### Crystals of space group Pm that contain selenium and their band gaps

We calculated the band gaps of 11 crystals of space group Pm that contain selenium. The method was PW91. The calculations ran in GPAW. Before these calculations, all structures were relaxed with PBEsol. The mean atomic mass is not a result of the calculations. It follows from the formula.

| crystal | band gap (eV) | mean atomic mass (u) |
|---|---|---|
| Ba2TeSeO6 | 3.1 | 57.72 |
| Sr2TeSeO6 | 2.7 | 47.78 |
| Pb2TeSeO6 | 2.5 | 71.70 |
| Ca2TeSeO6 | 2.0 | 38.27 |
| Mg4TeSeS2 | 1.7 | 45.99 |
| Mg7CdTe2Se2S4 | 1.6 | 51.50 |
| Hg2Pb2TeSe3 | 0.6 | 147.51 |
| MgCd7Te2Se2S4 | 0.4 | 84.53 |
| Cd4TeSeS2 | 0.3 | 90.04 |
| Cd2Hg2TeSe3 | 0.0 | 123.81 |
| Zr2Sn2Te3SeS4 | 0.0 | 84.16 |

In Ca2TeSeO6 2.0 eV, Sr2TeSeO6 2.7 eV, Ba2TeSeO6 3.1 eV, one element moves down its group. The band gap increases every time. Crystals with a larger band gap mostly have a lower mean atomic mass.

Not every pair follows the trend. For Hg2Pb2TeSe3, the band gap is 0.6 eV and the mean atomic mass is 147.51 u. For Zr2Sn2Te3SeS4, they are 0.0 eV and 84.16 u. So Hg2Pb2TeSe3 has the larger band gap but the higher mean atomic mass. Split the table into two groups. The 4 crystals that contain oxygen have a mean band gap of 2.6 eV. The rest have a mean of 0.7 eV. With PW91, calculated band gaps usually come out below the measured values.